We consider 11 crystals of space group Pm-3. Their lattice parameter a and Debye temperature were calculated with VASP 6.6.1 at the PBEsol level and are listed below.

| crystal | a (Å) | elastic Debye temperature (K) |
|---|---|---|
| Ta6SiGe | 5.0966 | 290.37 |
| Ta7Ir | 5.1767 | 299.34 |
| Nb6SnSb | 5.2461 | 347.42 |
| Nb6BiSb | 5.2708 | 360.52 |
| Nb6IrSn | 5.1769 | 369.04 |
| Nb6AlIr | 5.1190 | 410.19 |
| Nb6CoRh | 5.0627 | 412.59 |
| IrMo7 | 4.9668 | 441.69 |
| AlPtMo6 | 4.9417 | 461.01 |
| Mo6SiGe | 4.8889 | 506.36 |
| Cr6InSi | 4.6136 | 559.17 |

The Debye temperature is highest for Cr6InSi, at 559.17 K, and lowest for Ta6SiGe, at 290.37 K. A tendency can be seen in the table: a larger lattice parameter a mostly comes with a lower Debye temperature. An exception is Nb6BiSb. Its lattice parameter a of 5.2708 Å exceeds the 5.0966 Å of Ta6SiGe, but its Debye temperature, 360.52 K, is higher than that of Ta6SiGe, 290.37 K. Separating the 3 crystals that contain molybdenum from the others gives mean Debye temperatures of 469.69 K and 381.08 K, respectively.